A table of electron affinity and minimum direct gap for films that contain oxygen

For 13 films that contain oxygen, the electron affinity and minimum direct gap were calculated with HSE06@PBE in GPAW, and the table gathers the results. Before these calculations, the crystal structures were relaxed with r2SCAN.

```
crystal        crystal structure                    film  electron affinity (eV)  minimum direct gap (eV)
BiPO4(001)                  Cmcm                  14.4 Å                    2.93                     5.31
NaNO2(100)                  Imm2                   5.3 Å                    2.33                     4.41
MgO(001)                       –  8 Å, Mg at the surface                    1.34                     5.16
LuInO3(10-11)                R-3                   9.2 Å                    3.09                     3.40
ZnO(10-10)              wurtzite                   5.7 Å                    4.32                     2.99
SiO2(110)                 C222_1                  13.2 Å                    3.94                     3.71
SiGeO4(001)                 P2_1                  21.1 Å                    4.52                     4.90
Zn2CdO3(100)              Cmc2_1                  10.1 Å                    5.33                     2.36
CsRbO2(100)                 Imm2                   4.2 Å                    0.82                     2.37
LaLuO3(11-20)               P3m1                   7.5 Å                    1.14                     4.65
Y2HfO5(001)                 Cmcm                   5.4 Å                    1.26                     4.17
Hf2N2O(101)               I4/mmm                   7.4 Å                    1.94                     4.24
BaWO4(001)                I4_1/a                   9.4 Å                    1.80                     6.33
```

As far as this table goes, electron affinity and minimum direct gap appear unrelated. The largest electron affinity in the table belongs to Zn2CdO3(100), at 5.33 eV, and the smallest electron affinity to CsRbO2(100), at 0.82 eV.